The table lists the net spin moments per atom of 8 crystals that contain chromium, calculated with LDA in SIESTA. These calculations use structures previously relaxed with rev-vdW-DF2. The mean atomic mass does not come from the calculations. It follows directly from the formula.

```json
[
  {"crystal": "CrTl2Ni3Se4", "structure": "P-4m2", "mean atomic mass (u)": 95.3, "net moment per atom (μB)": 0.223},
  {"crystal": "CrNiBr3Cl3", "structure": "R3", "mean atomic mass (u)": 57.1, "net moment per atom (μB)": 0.237},
  {"crystal": "CrS2", "structure": "CdI2 type", "mean atomic mass (u)": 38.7, "net moment per atom (μB)": 0.685},
  {"crystal": "CrCl3", "structure": "P3_212", "mean atomic mass (u)": 39.6, "net moment per atom (μB)": 0.750},
  {"crystal": "CrBr3", "structure": "R-3", "mean atomic mass (u)": 72.9, "net moment per atom (μB)": 0.750},
  {"crystal": "Cr2Br3Cl3", "structure": "R3", "mean atomic mass (u)": 56.3, "net moment per atom (μB)": 0.750},
  {"crystal": "CrPI", "structure": "P-6m2", "mean atomic mass (u)": 70.0, "net moment per atom (μB)": 0.804},
  {"crystal": "Cr2TeSe2", "structure": "R3m", "mean atomic mass (u)": 77.9, "net moment per atom (μB)": 1.201}
]
```

We see no clear trend linking the mean atomic mass to the net spin moment per atom in these data. At 1.201 μB, the net spin moment per atom of Cr2TeSe2 is the largest in the set. CrTl2Ni3Se4 has the smallest, 0.223 μB. CrNiBr3Cl3 and Cr2Br3Cl3 share almost the same mean atomic mass (57.1 u, 56.3 u) and still differ clearly in net spin moment per atom (0.237 μB, 0.750 μB).